## Calculated band gap, electron affinity and ionisation energy of films with (11-20) faces

Below are 8 films with (11-20) faces. Their band gap, electron affinity and ionisation energy were calculated with HSE06+D3(BJ)-ATM. The program was the unnamed code. Before these calculations, all structures were relaxed with PBE.

```
crystal           crystal structure    film  band gap (eV)  electron affinity (eV)  ionisation energy (eV)
Zn2SeS(11-20)                  P3m1   5.9 Å           3.40                   3.240                     6.6
InGaZnO4(11-20)                 R3m   6.7 Å           3.03                   4.285                     7.3
Mg3ZnO4(11-20)                 R-3m   4.5 Å           2.02                   3.115                     5.1
CdHgTeS(11-20)                  R3m   8.9 Å           1.71                   4.218                     5.9
LaY4N5(11-20)                  R-3m   7.0 Å           1.64                   1.469                     3.1
Al3In2Sb5(11-20)                R3m   9.0 Å           1.35                   3.781                     5.1
GaIn3As4(11-20)                 R3m   6.5 Å           1.03                   4.280                     5.3
GaInSb2(11-20)                  R3m  11.4 Å           0.98                   3.873                     4.9
```

No crystal in the table has an ionisation energy above that of InGaZnO4(11-20), which is 7.3 eV. No crystal has one below that of LaY4N5(11-20), which is 3.1 eV. Crystals with a larger band gap mostly have a higher ionisation energy as well. The tendency does not hold for LaY4N5(11-20) and GaIn3As4(11-20). The band gap of LaY4N5(11-20) is 1.64 eV, that of GaIn3As4(11-20) is 1.03 eV. The ionisation energy of LaY4N5(11-20) is 3.1 eV, that of GaIn3As4(11-20) is 5.3 eV, so it is lower for LaY4N5(11-20).